Listed below are the maximum zone-centre phonon frequency without LO shift and shear modulus of 12 crystals that contain antimony. All values were calculated at the r2SCAN+rVV10 level, with VASP 6.6.1 used throughout.

```
crystal                max. phonon at Γ, no LO shift (cm⁻¹)  shear modulus (GPa)
NiSb2O6 (P-31m)                                      671.09                 76.5
Al3SbAs2 (I-4m2)                                     376.33                 39.3
TaFeSb (half-Heusler)                                278.21                 99.8
GaIn3Sb4 (P-43m)                                     194.17                 23.7
InSb (zinc blende)                                   177.63                 22.4
GaSb (zinc blende)                                   223.50                 31.4
InSb (wurtzite)                                      179.54                 21.8
InAlSb2 (P-4m2)                                      314.80                 26.6
AlGa2SbP2 (P3m1)                                     431.24                 45.3
AlGa2SbAs2 (P3m1)                                    364.47                 39.2
Al2In2SbP3 (Pm)                                      379.94                 35.7
SnSb (rock salt)                                      78.84                 31.3
```

- The maximum zone-centre phonon frequency without LO shift ranges from 78.84 cm⁻¹ for SnSb to 671.09 cm⁻¹ for NiSb2O6.
- A higher maximum zone-centre phonon frequency without LO shift is, in most cases, accompanied by a higher shear modulus.
- Not every pair fits. For Al2In2SbP3 the maximum zone-centre phonon frequency without LO shift is 379.94 cm⁻¹ and the shear modulus is 35.7 GPa. For TaFeSb they are 278.21 cm⁻¹ and 99.8 GPa. The shear modulus of Al2In2SbP3 is lower, although its maximum zone-centre phonon frequency without LO shift is higher.